The ionisation energy and minimum direct gap of 15 films that contain oxygen were calculated with BLYP in SIESTA 5.4.2, and the results are collected in the following table. The calculations were performed on structures relaxed beforehand with PBE.

```json
[
  {"crystal": "SiO2(110)", "crystal structure": "C222_1", "film": "4.4 Å", "ionisation energy (eV)": 8.15, "minimum direct gap (eV)": 5.6},
  {"crystal": "TiGeO4(010)", "crystal structure": "Cmmm", "film": "13.0 Å", "ionisation energy (eV)": 7.41, "minimum direct gap (eV)": 1.3},
  {"crystal": "MgV2O6(010)", "crystal structure": "C2/m", "film": "5.2 Å", "ionisation energy (eV)": 7.35, "minimum direct gap (eV)": 2.5},
  {"crystal": "TiSiO4(100)", "crystal structure": "Cmmm", "film": "12.6 Å", "ionisation energy (eV)": 7.31, "minimum direct gap (eV)": 1.4},
  {"crystal": "Li2NbBiO6(11-20)", "crystal structure": "R-3", "film": "7.9 Å", "ionisation energy (eV)": 6.82, "minimum direct gap (eV)": 0.9},
  {"crystal": "YTaO4(010)", "crystal structure": "C2/c", "film": "16.6 Å", "ionisation energy (eV)": 6.75, "minimum direct gap (eV)": 3.6},
  {"crystal": "AlGaO3(100)", "crystal structure": "–", "film": "12 Å, Al at the surface", "ionisation energy (eV)": 6.65, "minimum direct gap (eV)": 3.0},
  {"crystal": "AlGa2InO6(100)", "crystal structure": "–", "film": "12 Å, In at the surface", "ionisation energy (eV)": 6.48, "minimum direct gap (eV)": 2.3},
  {"crystal": "Al2O3(001)", "crystal structure": "C2/m", "film": "16.5 Å", "ionisation energy (eV)": 6.37, "minimum direct gap (eV)": 2.9},
  {"crystal": "ScAlGa2O6(100)", "crystal structure": "–", "film": "12 Å, Sc at the surface", "ionisation energy (eV)": 6.27, "minimum direct gap (eV)": 3.4},
  {"crystal": "MgAlGaO4(11-20)", "crystal structure": "R3m", "film": "4.8 Å", "ionisation energy (eV)": 6.16, "minimum direct gap (eV)": 2.7},
  {"crystal": "YAlO3(11-20)", "crystal structure": "R-3c", "film": "8.0 Å", "ionisation energy (eV)": 6.07, "minimum direct gap (eV)": 4.0},
  {"crystal": "Lu2Si2O7(110)", "crystal structure": "C2/m", "film": "5.3 Å", "ionisation energy (eV)": 5.97, "minimum direct gap (eV)": 3.5},
  {"crystal": "LaAsO3(001)", "crystal structure": "P2_1/m", "film": "6.1 Å", "ionisation energy (eV)": 4.69, "minimum direct gap (eV)": 3.2},
  {"crystal": "Li2ZrO3(010)", "crystal structure": "C2/c", "film": "4.5 Å", "ionisation energy (eV)": 4.29, "minimum direct gap (eV)": 1.7}
]
```

No clear relation between minimum direct gap and ionisation energy is apparent in this table. With 5.6 eV, SiO2(110) has the largest minimum direct gap of all entries, whereas the minimum direct gap of Li2NbBiO6(11-20), 0.9 eV, is the smallest.